## Films that contain aluminium: computed electron affinity, ionisation energy and band gap

This table holds 12 films that contain aluminium. Its columns give the electron affinity, ionisation energy and band gap. All values came from PBE0@PBE calculations in GPAW 26.7.0. The geometries came from an earlier relaxation with PBEsol.

```
crystal	crystal structure	film	electron affinity (eV)	ionisation energy (eV)	band gap (eV)
CaLiAlF6(11-20)	P312	5.0 Å	1.427	10.556	9.1
TaAlO4(001)	C2/m	6.2 Å	1.510	8.481	7.0
Al2O3(11-20)	R-3c	4.8 Å	2.947	8.429	5.5
AlGaO3(0001)	R-3	8.8 Å	2.068	8.347	6.3
Ga3AlN4(11-20)	P3m1	4.7 Å	3.332	6.759	3.4
GaAlN2(11-20)	P3m1	4.7 Å	3.123	6.694	3.6
AlGaInN3(100)	P2_1	9.8 Å	3.458	6.661	3.2
AlInP2(11-20)	R3m	4.0 Å	3.098	6.532	3.4
Al2GaIn3N6(010)	Cm	5.0 Å	4.016	6.278	2.3
Al4N3F3(100)	C2	12.2 Å	2.459	6.110	3.7
AlGaIn2As3P(010)	Cm	4.1 Å	3.055	6.064	3.0
AlInAsP(010)	Pm	18.4 Å	3.683	5.931	2.2
```

The band gap ranged from 2.2 eV for AlInAsP(010) to 9.1 eV for CaLiAlF6(11-20). Band gap and electron affinity tended to move in opposite directions. A larger band gap usually came with a smaller electron affinity. Compare Ga3AlN4(11-20) with AlGaIn2As3P(010). The band gap of Ga3AlN4(11-20) was 3.4 eV, that of AlGaIn2As3P(010) was 3.0 eV. The electron affinity came to 3.332 eV and 3.055 eV. So the electron affinity of Ga3AlN4(11-20) was larger, against the tendency. Among the crystals that contain indium, 5 in all, the band gap averaged 2.8 eV. The remaining crystals averaged 5.5 eV.